Crystals of space group P4/mmm: basal-plane Drude plasma energy, Fermi velocity and formation energy

For 8 crystals of space group P4/mmm, the table gives basal-plane Drude plasma energy, Fermi velocity and formation energy. The values come from PBEsol calculations run in GPAW.

| crystal | basal-plane Drude plasma energy (eV) | mean Fermi velocity (×10⁵ m/s) | formation energy (eV/atom) |
|---|---|---|---|
| ZnNiCu2 | 6.50 | 6.62 | -0.14 |
| Nb2RuMo | 4.47 | 4.01 | -0.22 |
| Ta2PtW | 4.97 | 3.99 | -0.27 |
| V3W | 7.46 | 3.92 | -0.04 |
| AlCo2W | 4.79 | 3.84 | -0.32 |
| Al2PtMo | 4.99 | 3.56 | -0.56 |
| NbV3 | 7.48 | 3.44 | 0.06 |
| NiCu2Pt | 6.39 | 2.65 | -0.05 |

Basal-plane Drude plasma energy ranges from 4.47 eV for Nb2RuMo up to 7.48 eV for NbV3. Crystals with a higher basal-plane Drude plasma energy mostly have a higher formation energy as well. Compare Al2PtMo with Nb2RuMo. Al2PtMo has the higher basal-plane Drude plasma energy, 4.99 eV against 4.47 eV, and still its formation energy of -0.56 eV/atom is lower than the -0.22 eV/atom of Nb2RuMo.